The values in the table are the maximum atomic spin moment and maximum gap near the Fermi level of 10 point defects in crystals that contain titanium, each calculated with r2SCAN in VASP. All crystal structures had been relaxed beforehand using PBE.

```
crystal    crystal structure                                     defect  max. spin moment of an atom (μB)  max. gap near the Fermi level (eV)
ZrHf2TiO8                 Pm                 Cl-doped, cell of 24 atoms                              0.13                                 3.0
PbTiO3                  P4mm                 Cl-doped, cell of 30 atoms                              0.28                                 2.4
BaTiO3                C222_1  O vacancy (site 5 of 5), cell of 29 atoms                              0.33                                 2.3
TiSiO4                  Pnc2               Ti vacancy, cell of 23 atoms                              0.67                                 1.5
TiO2                P4_2/mnm               Ti vacancy, cell of 23 atoms                              0.69                                 1.8
HfTiS4                    Pc  S vacancy (site 3 of 4), cell of 23 atoms                              0.69                                 0.7
HfTiO4               P-42_1m               Hf vacancy, cell of 23 atoms                              0.83                                 2.0
Ba2TiSnO6              Fm-3m        Ti-on-Ba antisite, cell of 30 atoms                              1.14                                 2.7
TiPtSi          half-Heusler                                   12.5% Mn                              3.85                                 0.5
TiMnO3                   R3c               Ti vacancy, cell of 39 atoms                              4.42                                 0.3
```

Where the maximum atomic spin moment was larger, the maximum gap near the Fermi level was usually smaller. Not every pair followed this tendency. The Ti-on-Ba antisite in Ba2TiSnO6 had the larger maximum atomic spin moment (1.14 μB against 0.67 μB for the Ti vacancy in TiSiO4), yet its maximum gap near the Fermi level was larger: 2.7 eV against 1.5 eV. No crystal in the table exceeded the maximum gap near the Fermi level of Cl-doped ZrHf2TiO8, which came to 3.0 eV, and none fell below the 0.3 eV of the Ti vacancy in TiMnO3.